**The shear modulus and mean nearest-neighbour distance of crystals that contain tin from calculation**

Using VASP, I obtained the shear modulus and mean nearest-neighbour distance of 13 crystals that contain tin at the PBE+D3(BJ) level. These calculated values are listed in the table.

```
crystal              shear modulus (GPa)  mean nearest-neighbour distance (Å)
HfSnCl8 (P2)                        6.40                               2.3893
Sn3PbI8 (P-3m1)                     7.31                               3.1928
ZnSnBr6 (R3)                        8.38                               2.6297
ReSnS4 (P-6m2)                     13.40                               2.4942
HfSnTe4 (P-3m1)                    14.36                               2.9125
SnSe2 (CdI2 type)                  19.59                               2.7314
GeSnSe3S (P3m1)                    20.59                               2.6090
Sn3Se4S2 (R3)                      20.63                               2.6545
ZrSnSe4 (P-3m1)                    22.08                               2.7059
SnS2 (CdI2 type)                   23.18                               2.5823
SnBi2Sb2Te7 (P-3m1)                26.35                               3.0740
ZrSnTe (P4/nmm)                    60.51                               2.9796
SnO2 (P4_2/mnm)                    85.10                               2.0776
```

I see no systematic connection between the mean nearest-neighbour distance and the shear modulus in these data. Of the crystals in the table, SnO2 has the highest shear modulus, 85.10 GPa, and HfSnCl8 has the lowest, 6.40 GPa.